Worked example on crystals of space group P4/mmm that contain oxygen: band gap, Debye temperature, elastic constant C44 and Young's modulus

In the table, 11 crystals of space group P4/mmm that contain oxygen appear with their band gap, Debye temperature, elastic constant C44 and Young's modulus. Each value was calculated with r2SCAN in the unnamed plane-wave code.

| crystal | band gap (eV) | elastic Debye temperature (K) | C44 (GPa) | Young's modulus (GPa) |
|---|---|---|---|---|
| BaCaSn2O6 | 2.1 | 540.27 | 83.1 | 239 |
| CaSn2PbO6 | 2.4 | 501.18 | 81.5 | 237 |
| Ca2Ti2O5 | 0.0 | 643.74 | 54.9 | 199 |
| Mg2ZnCdO4 | 0.9 | 586.61 | 96.0 | 219 |
| BaCaHf2O6 | 4.2 | 494.21 | 71.2 | 244 |
| Cs2TaNbO6 | 1.7 | 561.09 | 123.3 | 311 |
| KLaZr2O6 | 3.6 | 559.39 | 72.4 | 228 |
| Rb2TaNbO6 | 1.9 | 616.09 | 115.3 | 326 |
| Ba2ZrHfO6 | 3.9 | 513.23 | 94.8 | 260 |
| Ca3MgO4 | 4.4 | 712.52 | 86.4 | 210 |
| YCd4BiO4 | 0.0 | 248.24 | 31.1 | 77 |

Reading down the column, we found the highest elastic constant C44 for Cs2TaNbO6 (123.3 GPa) and the lowest elastic constant C44 for YCd4BiO4 (31.1 GPa). The table showed a tendency for the Young's modulus to be higher in crystals whose elastic constant C44 was higher. For Mg2ZnCdO4 compared with BaCaHf2O6, the tendency was reversed. The elastic constant C44 was 96.0 GPa against 71.2 GPa, while the Young's modulus was 219 GPa against 244 GPa, so Mg2ZnCdO4 had the higher elastic constant C44 and still the lower Young's modulus.